Mean nearest-neighbour distance, density and density of states near the Fermi level across crystals of space group P6_3/mmc

I ran 10 crystals of space group P6_3/mmc through the unnamed code at the HISS level. The table gives their mean nearest-neighbour distance, density and density of states near the Fermi level.

```
crystal,mean nearest-neighbour distance (Å),density (g/cm³),DOS within 0.2 eV of the Fermi level (states/eV per atom)
Ru3W,2.66,14.800,0.83
NbRu3,2.67,11.639,0.79
Ru3Mo,2.65,12.243,0.75
Ti2Al,2.65,4.201,0.65
IrRu3,2.62,15.598,0.64
Ti2In,2.75,6.449,0.58
MoAs,2.52,9.101,0.29
MoP,2.42,7.559,0.29
MoC,2.17,8.893,0.25
MoN,2.13,9.441,0.25
```

The largest mean nearest-neighbour distance in the table belongs to Ti2In (2.75 Å). The smallest belongs to MoN (2.13 Å). If you sort by density of states near the Fermi level, the mean nearest-neighbour distance mostly rises along with it. A higher density of states near the Fermi level tends to mean a larger mean nearest-neighbour distance. The trend breaks for Ru3Mo and Ti2In. Their densities of states near the Fermi level are 0.75 states/eV per atom and 0.58 states/eV per atom, their mean nearest-neighbour distances 2.65 Å and 2.75 Å. So Ru3Mo has the higher density of states near the Fermi level but a smaller mean nearest-neighbour distance. The series MoN 2.13 Å, MoP 2.42 Å, MoAs 2.52 Å changes just one element, down a group. The mean nearest-neighbour distance goes up each time.